### Results for sheets that contain chlorine: ionisation energy, minimum direct gap and electron affinity

Calculated values of ionisation energy, minimum direct gap and electron affinity for 8 sheets that contain chlorine are given below. All runs used PBE0@PBE in GPAW. Before these runs, the structures had been relaxed using PBE+D3(BJ).

| crystal | form | ionisation energy (eV) | minimum direct gap (eV) | electron affinity (eV) |
|---|---|---|---|---|
| MgCl2 | 3 layers | 9.48 | 7.94 | 1.57 |
| MgZnCl4 | single layer | 9.37 | 6.97 | 2.49 |
| CdCl2 | 2 layers | 9.34 | 5.81 | 3.54 |
| AlCl3 | 2 layers | 9.22 | 7.63 | 1.64 |
| ZnCdCl4 | single layer | 9.21 | 6.22 | 2.99 |
| LiBiCl4 | single layer | 8.50 | 4.86 | 3.93 |
| LiBiBr2Cl2 | 2 layers | 7.76 | 4.68 | 3.38 |
| GaTeCl | 3 layers | 7.32 | 3.71 | 3.69 |

The highest ionisation energy in the table was found for MgCl2, at 9.48 eV. The lowest ionisation energy was that of GaTeCl, at 7.32 eV. The table showed a tendency for the ionisation energy to be higher in crystals whose minimum direct gap was larger. One case ran the other way: AlCl3, with the larger minimum direct gap (7.63 eV against 6.97 eV for MgZnCl4), had an ionisation energy of 9.22 eV, lower than the 9.37 eV of MgZnCl4.